**Density of states near the Fermi level and work function across single layers**

The numbers below are calculated, not measured: density of states near the Fermi level and work function for 10 single layers, obtained with PBEsol in VASP. Before these calculations, the structures had been relaxed with a different method, PBE.

```
crystal,DOS within 0.2 eV of the Fermi level (states/eV per atom),work function (eV)
TaNb2Te6,0.7,4.72
TaNb2Se6,0.6,5.01
Ga2Te2S,0.4,5.08
In2Te2S,0.4,5.28
WSnSe2S2,0.3,5.39
VWSe4,0.5,5.41
TaNb2S6,0.5,5.42
HfWSe4,0.5,5.59
ZrWSe4,0.5,5.59
MgCuCl4,0.6,6.83
```

There is no clear trend linking work function and density of states near the Fermi level among the entries here. The mean work function is 5.03 eV for the 3 crystals that contain tellurium and 5.61 eV for all the others. With a work function of 5.01 eV for TaNb2Se6 and 5.08 eV for Ga2Te2S, the two are close in that respect, yet the density of states near the Fermi level is quite different (0.6 states/eV per atom versus 0.4 states/eV per atom). The work function ranges from 4.72 eV for TaNb2Te6 up to 6.83 eV for MgCuCl4.